**Computed outward shift of the neighbours and maximum gap near the Fermi level across selenium vacancies**

The table below lists outward shift of the neighbours and maximum gap near the Fermi level for 9 selenium vacancies, all calculated at the rVV10 level with the unnamed code.

```
crystal	crystal structure	defect	mean outward shift of neighbours (Å)	max. gap near the Fermi level (eV)
WMoSe2S2	P3m1	Se vacancy (site 3 of 4), cell of 35 atoms	-0.038	0.366
WMoSe4	Pmma	Se vacancy (next to 1 Mo and 2 W), cell of 23 atoms	-0.073	0.457
Mo2SeS3	Pm	Se vacancy, cell of 35 atoms	-0.020	0.394
Hf5Se9S	P3m1	Se vacancy (site 3 of 9), cell of 44 atoms	0.323	0.224
W4Te3Se5	Pm	Se vacancy (site 4 of 5), cell of 23 atoms	-0.107	0.476
AlGa7Se5S3	P3m1	Se vacancy (site 1 of 5), cell of 47 atoms	-0.321	0.556
W4Se7S	Pm	Se vacancy (site 5 of 7), cell of 23 atoms	-0.079	0.479
WSe2	P6_3/mmc	Se vacancy, cell of 23 atoms	-0.089	0.532
Ga4TeSe3	P3m1	Se vacancy (site 3 of 3), cell of 31 atoms	0.113	0.257
```

Crystals with a larger maximum gap near the Fermi level mostly have a smaller outward shift of the neighbours, though not in every case. Against this trend, the Se vacancy in Mo2SeS3 has a larger maximum gap near the Fermi level than the Se vacancy in WMoSe2S2 (0.394 eV and 0.366 eV), but its outward shift of the neighbours of -0.020 Å is larger than the -0.038 Å of the Se vacancy in WMoSe2S2. Ranked by outward shift of the neighbours, the Se vacancy in Hf5Se9S stands at the top with 0.323 Å and the Se vacancy in AlGa7Se5S3 at the bottom with -0.321 Å.